**Films with (0001) faces: surface energy, band gap and mean nearest-neighbour distance**

The table lists the surface energy, band gap and mean nearest-neighbour distance of 10 films with (0001) faces. The values were calculated with r2SCAN+rVV10 in the unnamed plane-wave code.

| crystal | crystal structure | film | surface energy (J/m²) | band gap (eV) | mean nearest-neighbour distance (Å) |
|---|---|---|---|---|---|
| Al4CoIr2(0001) | R-3m | 19.9 Å | 1.841 | 0.0 | 2.4867 |
| ZrFe6Ge4(0001) | R-3m | 6.6 Å | 1.785 | 0.0 | 2.5752 |
| HfNi3(0001) | R-3m | 19.0 Å | 2.687 | 0.0 | 2.5147 |
| Cu3Ge(0001) | P6_3/mmc | 12.5 Å | 1.304 | 0.0 | 2.5508 |
| Co3Si(0001) | P6_3/mmc | 3.9 Å | 2.695 | 0.0 | 2.3469 |
| MgNiO3(0001) | R-3 | 9.0 Å | 1.101 | 1.7 | 1.8750 |
| Y2O3(0001) | R-3c | 5.1 Å | 1.645 | 2.6 | 2.1036 |
| ScInO3(0001) | R-3 | 9.5 Å | 1.559 | 3.5 | 2.0562 |
| MgTiO3(0001) | R-3 | 9.2 Å | 1.396 | 4.1 | 1.8847 |
| LiNbO3(0001) | R-3 | 9.5 Å | 0.480 | 4.5 | 1.9105 |

The table shows a tendency. The larger the band gap, the lower the surface energy, in most cases. Y2O3(0001) and Cu3Ge(0001) are an exception. Y2O3(0001) has the larger band gap (2.6 eV against 0.0 eV). Yet its surface energy is higher, at 1.645 J/m² against 1.304 J/m².

ScInO3(0001) and MgNiO3(0001) likewise depart from the pattern. Although ScInO3(0001) has a larger band gap (3.5 eV versus 1.7 eV), its surface energy is higher (1.559 J/m² versus 1.101 J/m²). Averaged over the 5 crystals that contain oxygen, the surface energy is 1.236 J/m². Averaged over the others, it is 2.062 J/m².